# Films that contain magnesium and their ionisation energy, mean nearest-neighbour distance, minimum direct gap and surface energy

For 10 films that contain magnesium, the ionisation energy, mean nearest-neighbour distance, minimum direct gap and surface energy were obtained from LDA calculations carried out with CP2K 2026.2, and the results are collected in the following table.

```
crystal         crystal structure    film  ionisation energy (eV)  mean nearest-neighbour distance (Å)  minimum direct gap (eV)  surface energy (J/m²)
MgO(110)              zinc blende   8.0 Å                   5.442                               1.9196                    2.769                   1.67
MgSnO3(0001)                  R-3   9.4 Å                   6.170                               1.9845                    3.165                   1.23
MgF2(001)                  rutile   4.6 Å                   7.623                               1.8921                    5.540                   1.43
Mg3Zn2O5(010)                Immm   4.2 Å                   5.284                               2.0996                    2.216                   1.10
MgSnN2(11-20)                 R3m   3.4 Å                   5.637                               1.9277                    1.370                   1.41
MgZnSeS(11-20)               P3m1   8.1 Å                   6.205                               2.3465                    2.533                   0.47
MgZnO2(110)                P4/mmm   4.3 Å                   4.748                               2.1015                    2.691                   1.04
NaMgSb(001)                P4/nmm   7.6 Å                   3.411                               3.0424                    1.255                   0.30
MgTe(10-10)             NiAs type  14.5 Å                   6.066                               2.9272                    1.208                   0.60
Mg2C(111)            antifluorite   9.4 Å                   2.811                               2.3337                    0.865                   0.94
```

As a rule, those crystals whose minimum direct gap is larger have a mean nearest-neighbour distance that is smaller. An exception is MgZnO2(110) compared with MgSnN2(11-20). Its minimum direct gap is larger: 2.691 eV versus 1.370 eV. Its mean nearest-neighbour distance is larger: 2.1015 Å versus 1.9277 Å. The extremes of the minimum direct gap in this set are MgF2(001), at 5.540 eV, and Mg2C(111), at 0.865 eV, the former being the largest and the latter the smallest.